The bulk modulus and longitudinal speed of sound given below for 11 crystals of space group C2/m come from calculations with MACE-MPA-0 in MACE.

| crystal | bulk modulus (GPa) | longitudinal speed of sound (km/s) |
|---|---|---|
| Zr2Si3GeN8 | 223.1 | 8.647 |
| Zr2TiSiO8 | 212.1 | 8.593 |
| Mg3Zn2O5 | 159.0 | 7.565 |
| ZrHfTi2N4 | 252.4 | 7.279 |
| Zr3Hf2O10 | 236.6 | 6.765 |
| ZrHfCo4Si4 | 188.7 | 6.533 |
| YScIn2N4 | 139.8 | 6.034 |
| Co3Cu | 183.9 | 5.818 |
| Fe2Ni3Pt3 | 206.6 | 4.731 |
| InCo2 | 118.6 | 4.302 |
| LaYRu4Sb4 | 112.0 | 4.229 |

The highest bulk modulus in the table belongs to ZrHfTi2N4, at 252.4 GPa, while LaYRu4Sb4 has the lowest, at 112.0 GPa. The longitudinal speed of sound tends to follow the bulk modulus, being higher for most crystals whose bulk modulus is higher. A counterexample is Fe2Ni3Pt3, whose bulk modulus (206.6 GPa) is higher than that of Mg3Zn2O5 (159.0 GPa) but whose longitudinal speed of sound (4.731 km/s) is lower than the value for Mg3Zn2O5 (7.565 km/s).